Elemental crystals: calculated c/a ratio, volume per atom and shortest interatomic distance

For 8 elemental crystals, the table gives the c/a ratio, volume per atom and shortest interatomic distance as we calculate them with PBEsol, using the unnamed plane-wave code.

```
crystal  structure   c/a  volume per atom (Å³)  shortest distance (Å)
Ge        P4_32_12  1.17                  20.4                  2.483
C         P4_32_12  1.23                   5.5                  1.564
Te          P3_121  1.38                  32.0                  2.908
Be             hcp  1.57                   7.8                  2.203
Ru             hcp  1.58                  13.3                  2.632
Fe             hcp  1.58                   9.8                  2.379
Re             hcp  1.61                  14.6                  2.730
Rh        P6_3/mmc  3.26                  13.5                  2.674
```

Crystals with a larger volume per atom mostly have a larger shortest interatomic distance as well. The tendency does not hold for Ge and Rh. Although Ge has the larger volume per atom of the two, 20.4 Å³ against 13.5 Å³, its shortest interatomic distance of 2.483 Å is smaller than the 2.674 Å of Rh. Te has the largest volume per atom in the table, 32.0 Å³, and C has the smallest volume per atom, 5.5 Å³.